### Formation energy and density of states near the Fermi level of crystals that contain titanium

For 9 crystals that contain titanium we have calculated the formation energy and density of states near the Fermi level with PBEsol, using VASP 6.6.1, and the results are collected in the following table. One column stands apart: the mean atomic mass is fixed by the formula and is not a result of the calculations.

| crystal | mean atomic mass (u) | formation energy (eV/atom) | DOS within 0.2 eV of the Fermi level (states/eV per atom) |
|---|---|---|---|
| TiTaSnC (P3m1) | 89.88 | 0.6048 | 0.794 |
| Ti2W3 (I4/mmm) | 129.45 | -0.0064 | 1.175 |
| Ti2P4Se (P-6m2) | 42.66 | -0.0691 | 0.604 |
| TiNbB (P3m1) | 50.53 | -0.2477 | 0.732 |
| Zr6TiTe2 (P-62m) | 94.49 | -0.4789 | 0.811 |
| TiTaPtRu (Pmmm) | 131.24 | -0.5761 | 0.976 |
| TiPd3 (I4/mmm) | 91.78 | -0.6297 | 0.546 |
| Hf2Ti3SiCN3 (Imm2) | 58.27 | -1.2720 | 0.411 |
| Ti4NbN5 (C2/m) | 35.44 | -1.8111 | 0.413 |

- Of all the crystals in the table, Ti2W3 has the highest density of states near the Fermi level, 1.175 states/eV per atom, and Hf2Ti3SiCN3 the lowest, 0.411 states/eV per atom.
- The density of states near the Fermi level tends to follow the mean atomic mass. Crystals whose mean atomic mass is higher mostly show a higher density of states near the Fermi level, though not in every case.
- The tendency does not hold for TiPd3 and TiNbB. Here the crystal with the higher mean atomic mass, TiPd3 (91.78 u against 50.53 u), has the lower density of states near the Fermi level: 0.546 states/eV per atom against 0.732 states/eV per atom.